The bulk modulus, density, volume per atom and longitudinal speed of sound given here for 10 crystals that contain vanadium are calculated values, obtained with PET-OMat-S in UPET.

```
crystal    structure  bulk modulus (GPa)  density (g/cm³)  volume per atom (Å³)  longitudinal speed of sound (km/s)
ZrV2CN2         Imm2               251.1             6.30                  10.2                                8.21
HfV3C4          C2/m               257.4             7.95                   9.9                                7.73
HfTiV2O8          P1               187.2             5.70                  11.1                                7.44
VFe7B4          Cmm2               199.5             7.34                   9.1                                7.13
YScV2O8          I-4               146.6             4.38                  11.5                                7.02
VIr2RuO8        Cmm2               232.5             8.54                  10.8                                6.55
HfVMo2O8        C222               172.5             5.82                  13.1                                6.07
TaVNi6          Pmm2               214.8            10.33                  11.7                                5.67
Li4VInO6          Cm                53.1             3.32                  12.1                                5.06
Li6VBr7Cl       I4mm                22.8             3.49                  21.8                                3.42
```

As a rule, crystals whose bulk modulus is higher also have a higher density. One departure is seen for ZrV2CN2, whose bulk modulus of 251.1 GPa is higher than the 214.8 GPa of TaVNi6, while its density of 6.30 g/cm³ is lower than the 10.33 g/cm³ of TaVNi6.